Below are 13 crystals of four elements with their minimum optical phonon frequency, maximum zone-centre phonon frequency without LO shift and density. Each value was calculated in UPET with PET-MAD-S 1.6.

| crystal | structure | min. optical phonon at Γ (cm⁻¹) | max. phonon at Γ, no LO shift (cm⁻¹) | density (g/cm³) |
|---|---|---|---|---|
| CsRbPtCl6 | F-43m | 61.52 | 333 | 3.937 |
| Cd2Si2AsP3 | C2 | 63.60 | 467 | 4.258 |
| Al2In4SbP5 | Cm | 35.42 | 381 | 4.332 |
| Al3Ga2InSb6 | P31m | 45.14 | 314 | 4.894 |
| ZnGeSeS | Pmm2 | -87.64 | 304 | 4.919 |
| Ba2Hf2N3Cl3 | P-4m2 | -105.52 | 889 | 6.141 |
| GaInTe2H2 | Pmm2 | -120.48 | 1391 | 6.246 |
| ZnAu2SnS4 | I-42m | -54.35 | 309 | 6.534 |
| Hg4PTe2Br | Pmm2 | 13.36 | 317 | 7.285 |
| HfW2SnTe8 | C2/m | -136.17 | 196 | 7.703 |
| Cd3PtTeSe3 | P4/mmm | -53.17 | 175 | 8.168 |
| AgAuPd6Sn4 | P-3m1 | 27.32 | 171 | 11.271 |
| AlCuAgPt | Pmmm | 86.97 | 245 | 11.318 |

The highest density belongs to AlCuAgPt (11.318 g/cm³). The lowest density belongs to CsRbPtCl6 (3.937 g/cm³). In most cases, the density is lower where the maximum zone-centre phonon frequency without LO shift is higher. This is a tendency, not a rule. One exception is GaInTe2H2. It has a higher maximum zone-centre phonon frequency without LO shift than CsRbPtCl6 (1391 cm⁻¹ against 333 cm⁻¹), but its density is higher (6.246 g/cm³ against 3.937 g/cm³). The 3 crystals that contain tin have a mean density of 8.503 g/cm³. The others have a mean of 6.150 g/cm³. Read negative phonon frequencies as imaginary ones. They mean that the structure is not stable in the form listed.